The band gaps reported here for 9 crystals of space group P2_1/m that contain tin are calculated values. I obtained them with r2SCAN, as implemented in VASP, and list them in the table. The crystal structures were relaxed beforehand with PBEsol. I obtained the mean atomic mass from the chemical formula alone, not from the calculations.

```json
[
  {"crystal": "K2SiSnCO7", "band gap (eV)": 3.950, "mean atomic mass (u)": 29.1},
  {"crystal": "GeSnO2", "band gap (eV)": 0.440, "mean atomic mass (u)": 55.8},
  {"crystal": "Ge3Sn", "band gap (eV)": 0.000, "mean atomic mass (u)": 84.1},
  {"crystal": "NiCu2Sn", "band gap (eV)": 0.000, "mean atomic mass (u)": 76.1},
  {"crystal": "Li2SiSnCO7", "band gap (eV)": 3.995, "mean atomic mass (u)": 23.7},
  {"crystal": "Na2SiSnCO7", "band gap (eV)": 3.904, "mean atomic mass (u)": 26.4},
  {"crystal": "Sn3P2N2", "band gap (eV)": 0.277, "mean atomic mass (u)": 63.7},
  {"crystal": "ZnSnO2", "band gap (eV)": 1.075, "mean atomic mass (u)": 54.0},
  {"crystal": "GeSnO4", "band gap (eV)": 1.960, "mean atomic mass (u)": 42.6}
]
```

Crystals with a larger band gap tend to have a lower mean atomic mass, although the trend is not strict. An exception is K2SiSnCO7: its band gap of 3.950 eV is larger than that of Na2SiSnCO7 (3.904 eV), but its mean atomic mass is higher, 29.1 u compared with 26.4 u. Along Li2SiSnCO7 3.995 eV, Na2SiSnCO7 3.904 eV, K2SiSnCO7 3.950 eV, where one element descends its group, the band gap follows no single direction.